## Volume per atom, formation energy and density of crystals of space group Pm that contain sulfur

The values in this table are calculated volume per atom, formation energy and density for 15 crystals of space group Pm that contain sulfur, obtained with r2SCAN+D3(BJ) as implemented in VASP 6.6.1. The column of mean atomic mass is derived from the formula alone and involves no calculation.

```
crystal,volume per atom (Å³),formation energy (eV/atom),mean atomic mass (u),density (g/cm³)
HfSnTe3S,30.605,-0.716,118.7,6.4
WMo3Te7S,24.835,-0.285,116.4,7.8
ReW3Te4S4,22.216,-0.357,114.7,8.6
Mo4Te6SeS,23.697,-0.420,105.0,7.4
Sn4Te5S3,28.942,-0.254,100.8,5.8
In8Te3Se3S2,31.161,-0.580,100.1,5.3
ReSeS,19.178,-0.372,99.1,8.6
ZrTaW2Se5S3,21.052,-0.936,94.2,7.4
Sn2TeSe2S,27.271,-0.376,92.5,5.6
HfSnTeS3,25.772,-1.012,86.8,5.6
Hf2W2SeS7,20.074,-1.143,85.7,7.1
Nb2W2TeSe2S5,20.400,-0.917,83.3,6.8
Mo4Te3SeS4,21.446,-0.716,81.2,6.3
HfTiSe2S2,22.192,-1.570,74.7,5.6
NbGaSe2S2,22.529,-0.783,64.1,4.7
```

A higher mean atomic mass is, as a rule, accompanied by a higher formation energy. The tendency does not hold for HfSnTe3S and ReSeS. Although the mean atomic mass of HfSnTe3S, 118.7 u, is higher than that of ReSeS, 99.1 u, its formation energy of -0.716 eV/atom is lower than the -0.372 eV/atom of ReSeS. Another case runs against the trend: Hf2W2SeS7 has a higher mean atomic mass than NbGaSe2S2 (85.7 u and 64.1 u), but the formation energy of Hf2W2SeS7 is lower, with -1.143 eV/atom against -0.783 eV/atom. Averaged over the 4 crystals that contain hafnium, the formation energy is -1.110 eV/atom. For the rest it is -0.545 eV/atom. At nearly equal mean atomic mass, 94.2 u for ZrTaW2Se5S3 and 92.5 u for Sn2TeSe2S, the two crystals differ clearly in formation energy, with -0.936 eV/atom and -0.376 eV/atom. Of all entries, Sn4Te5S3 has the highest formation energy (-0.254 eV/atom) and HfTiSe2S2 the lowest (-1.570 eV/atom).